# Computed ionisation energy, band gap, electron affinity and mean nearest-neighbour distance of films with (010) faces that contain fluorine

Let's start with the table. It holds the ionisation energy, band gap, electron affinity and mean nearest-neighbour distance of 8 films with (010) faces that contain fluorine, all computed with PBEsol in VASP 6.6.1.

```
crystal             crystal structure                    film  ionisation energy (eV)  band gap (eV)  electron affinity (eV)  mean nearest-neighbour distance (Å)
SrF2(010)                        Pnma                   5.7 Å                   7.418           6.18                   1.240                               2.3553
NaMoO3F(010)                   P2_1/m                   7.4 Å                   8.078           3.17                   4.905                               1.9025
LiInF4(010)                      Pbcn                  11.7 Å                   9.312           3.20                   6.110                               1.9585
ScOF(010)                      P2_1/c                   5.1 Å                   3.862           2.66                   1.203                               1.9519
Zr3Si3Br2N6F4(010)                  –  7 Å, Br at the surface                   5.795           2.76                   3.033                               1.8170
Zr3Si3N6Cl2F4(010)                  –  7 Å, Cl at the surface                   5.894           2.74                   3.154                               1.7974
ZrSiN2F2(010)                       –   7 Å, F at the surface                   5.943           2.70                   3.241                               1.7443
BaSrI2F2(010)                  P2_1/m                   9.1 Å                   5.965           4.21                   1.760                               2.6668
```

As a rough pattern, crystals with a larger band gap also tend to have a larger mean nearest-neighbour distance, though not every pair follows it. Zr3Si3Br2N6F4(010) and ScOF(010) go against the trend. Zr3Si3Br2N6F4(010) has the larger band gap of the two (2.76 eV versus 2.66 eV), but its mean nearest-neighbour distance of 1.8170 Å is smaller than the 1.9519 Å we get for ScOF(010).